### Basal-plane Drude plasma energy and lattice parameter c of crystals of space group P-6

What follows is a table of basal-plane Drude plasma energy and lattice parameter c for 9 crystals of space group P-6, computed with PBEsol in the unnamed code.

```
crystal   basal-plane Drude plasma energy (eV)  c (Å)
TaReMoP3                                  2.53   3.18
TiTaVN3                                   2.78   2.80
TaVMoP3                                   3.45   3.20
ZrTaVN3                                   2.94   2.84
TaNbVN3                                   2.88   2.81
TaWMoP3                                   3.49   3.21
HfTaVN3                                   2.92   2.85
Ta2VN3                                    2.81   2.82
TaNbMoP3                                  3.75   3.26
```

- The lattice parameter c and the basal-plane Drude plasma energy mostly move together in this table, with a larger lattice parameter c usually meaning a higher basal-plane Drude plasma energy.
- An example that does not fit is TaReMoP3, whose lattice parameter c of 3.18 Å is larger than the 2.81 Å of TaNbVN3, while its basal-plane Drude plasma energy, at 2.53 eV, is lower than the 2.88 eV of TaNbVN3.
- Of the crystals in the table, TaNbMoP3 has the highest basal-plane Drude plasma energy (3.75 eV) and TaReMoP3 the lowest basal-plane Drude plasma energy (2.53 eV).
- Take TiTaVN3 2.78 eV, ZrTaVN3 2.94 eV, HfTaVN3 2.92 eV. Only one element is replaced each time, by the next one down the same group, yet the basal-plane Drude plasma energy goes up at some steps and down at others.
- Averaged over the 4 crystals that contain molybdenum, the basal-plane Drude plasma energy is 3.31 eV. For the remaining crystals the mean is 2.87 eV.